### Density of states near the Fermi level, substitution energy and change in volume per atom of iron-doped crystals that contain ruthenium

I calculated the density of states near the Fermi level, substitution energy and change in volume per atom of 9 iron-doped crystals that contain ruthenium with PBEsol in the unnamed plane-wave code, and the results are in the table below.

\begin{tabular}{lrrrrr}
\hline
crystal & crystal structure & defect & DOS within 0.4 eV of the Fermi level (states/eV per atom) & substitution energy (eV) & change in volume (\%) \\
\hline
Ru2B3 & P6\_3/mmc & Fe-doped, cell of 40 atoms & 0.2 & 0.3 & -1.0 \\
V15Ru & Pm-3m & Fe-doped, cell of 32 atoms & 1.3 & -0.6 & -0.9 \\
Ru6WMo & P-6m2 & Fe-doped, cell of 24 atoms & 1.0 & 0.2 & -0.8 \\
NbAlRu2 & Heusler & Fe-doped, cell of 32 atoms & 0.1 & 0.6 & -0.7 \\
TiRu & CsCl type & Fe-doped, cell of 32 atoms & 0.3 & 0.7 & -0.7 \\
ThRu2 & I4\_1/amd & Fe-doped, +1\% biaxial strain in the (001) plane, cell of 24 atoms & 1.1 & 0.1 & -0.6 \\
Ru & hcp & Fe-doped, cell of 36 atoms & 0.8 & 0.2 & -0.6 \\
Ba4LaRu3O12 & C2/m & Fe-doped, cell of 40 atoms & 0.4 & -0.8 & -0.6 \\
MnRu2Sb & Heusler & Fe-doped, cell of 32 atoms & 0.6 & 0.4 & 0.0 \\
\hline
\end{tabular}

Of all the crystals here, Fe-doped MnRu2Sb has the largest change in volume per atom (0.0 %), while Fe-doped Ru2B3 has the smallest (-1.0 %). Knowing the density of states near the Fermi level of one of these crystals doesn't tell you much about its change in volume per atom. The energies refer to neutral defects, with the pure elements as the source and sink for atoms.